**Calculated density of states near the Fermi level and mean nearest-neighbour distance of crystals that contain bromine**

I calculated the density of states near the Fermi level and mean nearest-neighbour distance of 8 crystals that contain bromine with PBEsol, using VASP 6.6.1, and collected the results in the table below.

```
crystal	DOS within 0.2 eV of the Fermi level (states/eV per atom)	mean nearest-neighbour distance (Å)
ZnCoAsBr (R3m)	0.36	2.313
GaAuBrN (R3m)	0.38	2.338
AlSbP2Br2 (P2/m)	0.24	2.463
Li2Br3 (R-3c)	1.03	2.581
Ag4AsBr (R-3m)	0.17	2.628
K2AgWBr6 (Fm-3m)	1.17	2.801
CaSbBr (Fdd2)	0.35	2.916
K4Sb3Br3 (Cm)	0.36	3.062
```

In this table K2AgWBr6 reaches the highest density of states near the Fermi level, 1.17 states/eV per atom, while Ag4AsBr has the lowest density of states near the Fermi level, 0.17 states/eV per atom. Knowing the mean nearest-neighbour distance of a crystal in this table tells little about its density of states near the Fermi level.